Calculated minimum optical phonon frequency and minimum direct gap of crystals of space group I-42d

We report calculated minimum optical phonon frequency and minimum direct gap for 9 crystals of space group I-42d. Calculations used PBE in Quantum ESPRESSO 7.5.

<table>
<tr><th>crystal</th><th>min. optical phonon at Γ (cm⁻¹)</th><th>minimum direct gap (eV)</th></tr>
<tr><td>MgSiN2</td><td>288.45</td><td>3.71</td></tr>
<tr><td>BeSiN2</td><td>435.77</td><td>3.57</td></tr>
<tr><td>GeS2</td><td>88.19</td><td>2.54</td></tr>
<tr><td>MgZnO2</td><td>147.71</td><td>1.97</td></tr>
<tr><td>SnS2</td><td>63.11</td><td>1.88</td></tr>
<tr><td>MgSiP2</td><td>121.84</td><td>1.38</td></tr>
<tr><td>LiAgF2</td><td>25.39</td><td>1.37</td></tr>
<tr><td>MgSiAs2</td><td>75.72</td><td>1.26</td></tr>
<tr><td>ZnSiAs2</td><td>74.09</td><td>0.87</td></tr>
</table>

The minimum optical phonon frequency ranges from 25.39 cm⁻¹ for LiAgF2 to 435.77 cm⁻¹ for BeSiN2. In most cases the minimum optical phonon frequency is higher where the minimum direct gap is larger. SnS2 deviates from this trend: its minimum direct gap (1.88 eV) exceeds that of MgSiAs2 (1.26 eV), yet its minimum optical phonon frequency (63.11 cm⁻¹) is lower than that of MgSiAs2 (75.72 cm⁻¹). The 5 crystals that contain silicon have a mean minimum optical phonon frequency of 199.17 cm⁻¹, against 81.10 cm⁻¹ for the remainder. Moving down the group, the minimum optical phonon frequency drops without interruption (MgSiN2 288.45 cm⁻¹, MgSiP2 121.84 cm⁻¹, MgSiAs2 75.72 cm⁻¹).